The table below lists the density, volume per atom and formation energy of 9 crystals that contain titanium, as calculated with LDA in GPAW 26.7.0. Mean atomic masses are fixed by the chemical formula and therefore require no calculation.

| crystal | structure | density (g/cm³) | volume per atom (Å³) | formation energy (eV/atom) | mean atomic mass (u) |
|---|---|---|---|---|---|
| TiGe | zinc blende | 4.3 | 23.04 | 0.483 | 60.25 |
| Ti2NbAl10W3 | P4mm | 7.0 | 14.90 | -0.226 | 63.12 |
| HfTiSi3Ge | C2 | 7.1 | 14.95 | -0.573 | 63.87 |
| HfTi3Si8 | C222 | 5.4 | 14.07 | -0.631 | 45.56 |
| TiSnPb2O6 | P4/mmm | 9.1 | 12.40 | -2.137 | 67.70 |
| TiGeO4 | I4_1md | 5.3 | 9.70 | -2.667 | 30.75 |
| LaTiAlGeO6 | F-43m | 5.9 | 10.73 | -3.017 | 38.24 |
| Ba2TiSnO6 | Amm2 | 6.8 | 13.04 | -3.031 | 53.72 |
| Hf2TiWO8 | Cmmm | 8.7 | 11.40 | -3.232 | 59.72 |

At the upper end of the range of volumes per atom stands TiGe with 23.04 Å³, and at the lower end TiGeO4 with 9.70 Å³. A higher formation energy is usually accompanied by a larger volume per atom in this table. Not every crystal fits. TiGeO4 has a higher formation energy than Ba2TiSnO6 (-2.667 eV/atom against -3.031 eV/atom), but a smaller volume per atom (9.70 Å³ against 13.04 Å³). The 5 crystals that contain oxygen have a mean volume per atom of 11.45 Å³, compared with 16.74 Å³ for the others. LDA usually gives volumes slightly smaller than measured, and therefore densities slightly too high.